# Band gaps of crystals of space group P3m1 that contain oxygen

The following 7 crystals of space group P3m1 that contain oxygen were calculated with HSE06 in Quantum ESPRESSO 7.5, and the table reports their band gaps. Before these calculations, all structures were relaxed with PBEsol. Of the quantities listed, the mean atomic mass is the one determined by the formula and not by the calculations.

```
crystal  band gap (eV)  mean atomic mass (u)
LaAlO3            3.87                    43
LuAlO3            4.79                    50
LaScO3            5.11                    46
LuScO3            5.41                    54
LuYO3             5.96                    62
LaYO3             5.54                    55
LaLuO3            5.69                    72
```

Taken as a whole, the entries with a higher mean atomic mass also show a larger band gap in most cases. A case that does not fit is the comparison of LuAlO3 (mean atomic mass 50 u, band gap 4.79 eV) with LaScO3 (mean atomic mass 46 u, band gap 5.11 eV), where the higher mean atomic mass is accompanied by a smaller band gap.

Averaged over the 4 crystals that contain lutetium, the band gap is 5.46 eV. The remaining crystals average 4.84 eV. The largest band gap in the table belongs to LuYO3 (5.96 eV), and the smallest to LaAlO3 (3.87 eV).